Films that contain vanadium: electron affinity and band gap

Using PBEsol in GPAW 26.7.0, we obtained the electron affinity and band gap of 15 films that contain vanadium. The table shows them.

\begin{tabular}{lrrrr}
\hline
crystal & crystal structure & film & electron affinity (eV) & band gap (eV) \\
\hline
BiVO4(001) & I4\_1/a & 11.6 Å & 5.1 & 2.1 \\
VNiTe4(010) & P2\_1/m & 3.6 Å & 4.9 & 0.2 \\
NaVO3(001) & C2/c & 5.5 Å & 4.1 & 3.2 \\
NbVBi2O8(100) & I-4m2 & 3.7 Å & 4.0 & 3.3 \\
VGaC2(11-20) & R3m & 6.5 Å & 3.9 & 0.5 \\
CaV2O6(110) & C2/m & 10.3 Å & 4.8 & 2.6 \\
VSbTe4(100) & Pmn2\_1 & 3.6 Å & 4.4 & 0.6 \\
YVO4(110) & I4\_1/amd & 7.5 Å & 4.8 & 2.7 \\
TaVO5(010) & P2\_1/m & 5.6 Å & 4.9 & 2.1 \\
VInC2(11-20) & R3m & 10.2 Å & 3.9 & 0.3 \\
Ta2VN5(001) & – & 10 Å, V at the surface & 4.6 & 0.9 \\
TaVCdO6(010) & Cm & 3.7 Å & 4.9 & 2.6 \\
CsVBr3(11-20) & P6\_3/mmc & 7.5 Å & 2.7 & 0.3 \\
V2Cd2O7(110) & C2/m & 16.3 Å & 4.7 & 2.5 \\
Ti3V2O10(001) & – & 7 Å, V at the surface & 4.9 & 0.2 \\
\hline
\end{tabular}

The electron affinity is largest for BiVO4(001), at 5.1 eV, and smallest for CsVBr3(11-20), at 2.7 eV. In this table, electron affinity and band gap show no clear relation. The mean electron affinity is 4.7 eV among the 9 crystals that contain oxygen and 4.1 eV among the remaining ones.